## Calculated surface energy, mean nearest-neighbour distance and work function of films that contain cobalt

This table gives the surface energy, mean nearest-neighbour distance and work function of 15 films that contain cobalt. The figures were calculated, using r2SCAN within the unnamed code.

```
crystal          crystal structure    film  surface energy (J/m²)  mean nearest-neighbour distance (Å)  work function (eV)
Al3CoRhRu(010)                Amm2   8.3 Å                   2.48                               2.4975                4.79
VCoSi(010)                    Pnma   5.3 Å                   3.19                               2.2702                4.74
CoCuGe2(100)                Pmn2_1   3.5 Å                   1.24                               2.3394                4.78
CoMo2S4(100)                  C2/m  11.3 Å                   2.52                               2.2731                3.92
Al3CoRu2(100)                 Cmmm   8.3 Å                   2.48                               2.5164                4.76
CoPdO2(10-10)                 R-3m   5.0 Å                   2.14                               1.8573                5.80
Ta8Co(110)                  I4/mmm  13.5 Å                   2.68                               2.7287                4.86
Fe2Co3Ge(10-10)              P-3m1   6.9 Å                   2.42                               2.3914                4.38
CoAuSi2(100)                Pmn2_1   7.0 Å                   1.41                               2.2692                4.81
Al4GaCo5(110)               P4/mmm   8.0 Å                   2.29                               2.4089                4.93
Al2Co(001)                  I4/mmm  12.4 Å                   1.82                               2.4702                2.94
CoCuSn2(10-10)               P-3m1   3.4 Å                   1.12                               2.5120                4.57
Al2CoNi(001)                  P2_1   9.1 Å                   2.71                               2.3595                4.45
LaCo2Ge2(100)               I4/mmm   4.0 Å                   1.51                               2.3912                3.98
CoPtSi2(010)                Pmc2_1  17.7 Å                   2.22                               2.2779                4.72
```

The mean nearest-neighbour distance and the surface energy show no obvious connection across these crystals. Of the crystals in the table, 3 contain germanium. Their surface energy averages 1.72 J/m², against 2.25 J/m² for the others. Although Al2CoNi(001) and LaCo2Ge2(100) are almost matched in mean nearest-neighbour distance (2.3595 Å versus 2.3912 Å), they are well apart in surface energy (2.71 J/m² versus 1.51 J/m²).